This table collects calculated change in volume per atom, density of states near the Fermi level and distance to the site's neighbours for 9 point defects in crystals that contain silver. The calculations were carried out in GPAW with PBEsol.

| crystal | crystal structure | defect | change in volume (%) | DOS within 0.4 eV of the Fermi level (states/eV per atom) | mean distance to neighbours (Å) |
|---|---|---|---|---|---|
| Zr2Ag | I4/mmm | 11.1% In | 0.6 | 0.84 | 3.056 |
| Al5CuAg4 | P-6m2 | 25% Cd | 3.9 | 0.30 | 3.012 |
| Ag3Sb | Pmm2 | 16.7% Zn, −0.5% biaxial strain in the (001) plane | 0.3 | 0.28 | 2.982 |
| Ag12Sn3Sb | Pmm2 | 8.33% Mg | 1.0 | 0.26 | 2.972 |
| AgAu | WC type | 12.5% Cd | 0.6 | 0.27 | 2.893 |
| AgAu2Pd | P2/m | 25% Mg | −0.8 | 0.28 | 2.844 |
| Li3Ag5 | P3m1 | 20% Zn | −1.8 | 0.32 | 2.805 |
| Al3Ag | Cmmm | Pd-doped, cell of 32 atoms | −1.0 | 0.37 | 2.801 |
| LiAg3 | I4/mmm | 16.7% Ni | −6.0 | 0.37 | 2.760 |

Al5CuAg4 with 25% Cd comes out with the largest change in volume per atom in the table, 3.9 %, whilst LiAg3 with 16.7% Ni has the smallest change in volume per atom, −6.0 %. On the whole, crystals with a larger distance to the site's neighbours also have a larger change in volume per atom, although the pattern is not perfect. Zr2Ag with 11.1% In goes against this. Its distance to the site's neighbours is larger than that of Ag12Sn3Sb with 8.33% Mg (3.056 Å against 2.972 Å), yet its change in volume per atom is smaller (0.6 % against 1.0 %).